Computed maximum zone-centre phonon frequency without LO shift and lattice parameter a of crystals of space group Pmmm that contain mercury

The maximum zone-centre phonon frequency without LO shift and lattice parameter a in the following table were computed in UPET 0.3.1 with PET-MAD-S 1.6, for 6 crystals of space group Pmmm that contain mercury.

| crystal | max. phonon at Γ, no LO shift (cm⁻¹) | a (Å) |
|---|---|---|
| CdHg2SnTe4 | 115.8 | 4.36 |
| Hg3SnTe2Se2 | 137.5 | 4.20 |
| CdHg2SnSe4 | 149.9 | 4.11 |
| CdHg2SnS4 | 238.8 | 3.95 |
| Hg4SeS3 | 228.6 | 3.94 |
| ZnCu2Hg | 192.0 | 3.07 |

The smallest lattice parameter a belongs to ZnCu2Hg, at 3.07 Å. The largest belongs to CdHg2SnTe4, at 4.36 Å. Looking down the columns, the crystals with the higher maximum zone-centre phonon frequency without LO shift usually have the smaller lattice parameter a.

Compare CdHg2SnS4 and ZnCu2Hg: the maximum zone-centre phonon frequency without LO shift is higher for CdHg2SnS4 (238.8 cm⁻¹, against 192.0 cm⁻¹), but the lattice parameter a is larger (3.95 Å, against 3.07 Å). The lattice parameter a rises steadily along the series CdHg2SnS4 3.95 Å, CdHg2SnSe4 4.11 Å, CdHg2SnTe4 4.36 Å, in which one element descends its group of the periodic table. Taking the 3 crystals that contain cadmium on their own, their lattice parameter a averages 4.14 Å, against 3.74 Å for the rest.